The table below gives the volume per atom and lattice thermal conductivity at 300 K of 14 crystals of space group Pmc2_1, calculated with r2SCAN in the unnamed code.

```
crystal   volume per atom (Å³)  lattice thermal conductivity at 300 K (W/(m K))
GaInAsP                   24.2                                            25.67
GaInN2                    13.3                                            71.31
ZnBeS2                    16.9                                            22.69
ZrTiO4                    18.5                                             3.20
GaAlN2                    10.9                                           137.84
MgZnSe2                   24.5                                            12.63
Zn2SO                     15.3                                            18.39
MgZnS2                    21.1                                            14.49
HgCdTe2                   35.4                                             1.02
ZnBeSe2                   19.9                                            18.43
ZnBeTe2                   25.5                                            16.36
MgZnO2                    11.8                                            33.09
MgZnTe2                   31.2                                            10.07
GaInSbAs                  28.6                                            12.78
```

As a rule, though not without exceptions, the crystals with a higher lattice thermal conductivity at 300 K are those with a smaller volume per atom. One departure from the trend involves ZnBeTe2 and ZrTiO4. The lattice thermal conductivity at 300 K is 16.36 W/(m K) for ZnBeTe2 and 3.20 W/(m K) for ZrTiO4, whereas the volume per atom is 25.5 Å³ and 18.5 Å³ respectively, so the volume per atom of ZnBeTe2 is larger despite its higher lattice thermal conductivity at 300 K. At 35.4 Å³, the volume per atom of HgCdTe2 exceeds that of every other entry, and at 10.9 Å³, the volume per atom of GaAlN2 is below all the rest.